The table lists the lattice parameter a and elastic constant C11 of 8 crystals with the fcc structure, calculated with SevenNet-0 in SevenNet.

| crystal | a (Å) | C11 (GPa) |
|---|---|---|
| Rh | 3.849 | 300.7 |
| Ni | 3.505 | 292.4 |
| Pt | 3.979 | 279.9 |
| Co | 3.522 | 168.5 |
| Ag | 4.167 | 104.2 |
| Zr | 4.545 | 99.4 |
| Ti | 4.113 | 97.7 |
| Sb | 4.795 | 46.7 |

Sorted by elastic constant C11, the crystals fall roughly into the reverse order by lattice parameter a. A higher elastic constant C11 usually comes with a smaller lattice parameter a. The tendency does not hold for Rh and Ni. The elastic constant C11 of Rh, 300.7 GPa, is higher than that of Ni, 292.4 GPa, but its lattice parameter a, 3.849 Å, is larger than the 3.505 Å of Ni. The elastic constant C11 is highest for Rh (300.7 GPa) and lowest for Sb (46.7 GPa).